The minimum optical phonon frequency, maximum zone-centre phonon frequency without LO shift and band gap shown for these 9 crystals of space group R3m are calculated values, obtained with r2SCAN+rVV10 in VASP.

```
crystal    min. optical phonon at Γ (cm⁻¹)  max. phonon at Γ, no LO shift (cm⁻¹)  band gap (eV)
TaSiC2                               -68.5                                   824          0.000
InBSbP                                66.2                                   685          0.631
MoS2                                 287.4                                   469          1.023
MoSeS                                208.6                                   439          0.934
MoAsBr                               145.0                                   315          0.623
ScInTeSe2                             18.0                                   265          0.576
GeS                                  142.8                                   234          0.512
BiAsTe2S                              31.5                                   215          0.461
GeSe                                 106.0                                   171          0.520
```

- The largest band gap in the table belongs to MoS2, at 1.023 eV, and the smallest band gap to TaSiC2, at 0.000 eV.
- In most rows, band gap and minimum optical phonon frequency move together: a larger band gap usually comes with a higher minimum optical phonon frequency.
- InBSbP and GeS do not fit the pattern. The band gap of InBSbP, 0.631 eV, is larger than that of GeS, 0.512 eV, but its minimum optical phonon frequency is lower: 66.2 cm⁻¹ versus 142.8 cm⁻¹.
- The 3 crystals that contain molybdenum have a mean band gap of 0.860 eV, against 0.450 eV for the rest.

Imaginary phonon frequencies appear in the table as negative numbers. Any such entry means the structure, as shown, is not stable.